Results for crystals of two elements: density of states near the Fermi level and net spin moment per atom

Below are the density of states near the Fermi level and net spin moment per atom of 11 crystals of two elements. All values were calculated with PBE+D2 in Quantum ESPRESSO 7.5. The structures had been relaxed beforehand with PBEsol.

| crystal | structure | DOS within 0.2 eV of the Fermi level (states/eV per atom) | net moment per atom (μB) |
|---|---|---|---|
| CoRu7 | Im-3m | 2.2 | 0.000 |
| CoRh | R-3m | 1.4 | 1.130 |
| CrN | rock salt | 1.2 | 1.183 |
| MnNi3 | Cu3Au type | 1.0 | 1.188 |
| FeCo2 | P-3m1 | 1.0 | 1.912 |
| GaNi3 | Cu3Au type | 0.9 | 0.179 |
| CoAg2 | CdI2 type | 0.9 | 0.570 |
| CoCu2 | CdI2 type | 0.8 | 0.507 |
| FeCo | CsCl type | 0.7 | 2.252 |
| MnZn3 | Cu3Au type | 0.5 | 0.609 |
| VO2 | rutile | 0.5 | 0.330 |

The net spin moment per atom ranged from 0.000 μB for CoRu7 to 2.252 μB for FeCo. The net spin moment per atom and the density of states near the Fermi level did not appear to be related in any clear way here.